# Table of electron affinity, minimum direct gap and ionisation energy for films with (010) faces

We calculated the electron affinity, minimum direct gap and ionisation energy of 14 films with (010) faces with revPBE in SIESTA 5.4.2. The results are collected in the table below. The structures used here are not relaxed with the same method. They were relaxed earlier with PBEsol.

```
crystal         crystal structure              film  electron affinity (eV)  minimum direct gap (eV)  ionisation energy (eV)
HfTiO4(010)              P2_12_12             5.1 Å                    3.38                    3.058                   6.436
Li2TiO3(010)                 C2/c             4.3 Å                    3.50                    2.279                   5.780
CsPbI3(010)                  Pnma             9.5 Å                    2.62                    2.843                   5.463
AlGaInAs3(010)                 Cm             4.1 Å                    3.35                    1.915                   5.138
La2MgTiO6(010)             P2_1/c             5.6 Å                    1.58                    3.482                   4.961
Na2LiN3O6(010)               Imm2            10.3 Å                    2.55                    2.485                   4.933
Ag2Te(010)                 P2_1/c             6.6 Å                    4.05                    0.579                   4.626
Y3AlO6(010)                    Cm             5.2 Å                    1.33                    3.078                   4.369
Ga3SbAs2(010)                Imm2            18.5 Å                    3.65                    0.740                   4.345
Pb5Te3Se2(010)               C2/m             6.3 Å                    3.11                    1.146                   4.254
Si3Ge(010)                     Cc  10.0 Å, H-capped                    3.84                    0.230                   4.072
Ca2CuO3(010)                 Immm             7.6 Å                    2.99                    0.576                   3.566
ScAlN2(010)                  C2/m             4.5 Å                    3.03                    0.461                   3.413
YSc2AlN4(010)                  Cm             7.9 Å                    2.31                    0.580                   2.780
```

The minimum direct gap is largest for La2MgTiO6(010), at 3.482 eV, and smallest for Si3Ge(010), at 0.230 eV. In general, the ionisation energy is higher where the minimum direct gap is larger, although there are exceptions.

The tendency does not hold for Y3AlO6(010) and Li2TiO3(010). For Y3AlO6(010), the minimum direct gap is 3.078 eV and the ionisation energy is 4.369 eV. For Li2TiO3(010), they are 2.279 eV and 5.780 eV. So Y3AlO6(010) has the larger minimum direct gap but the lower ionisation energy. If we take the 3 crystals that contain titanium, their average minimum direct gap is 2.940 eV. The remaining crystals average 1.330 eV. Although HfTiO4(010) and Y3AlO6(010) are almost equal in minimum direct gap (3.058 eV, 3.078 eV), they differ clearly in ionisation energy (6.436 eV, 4.369 eV).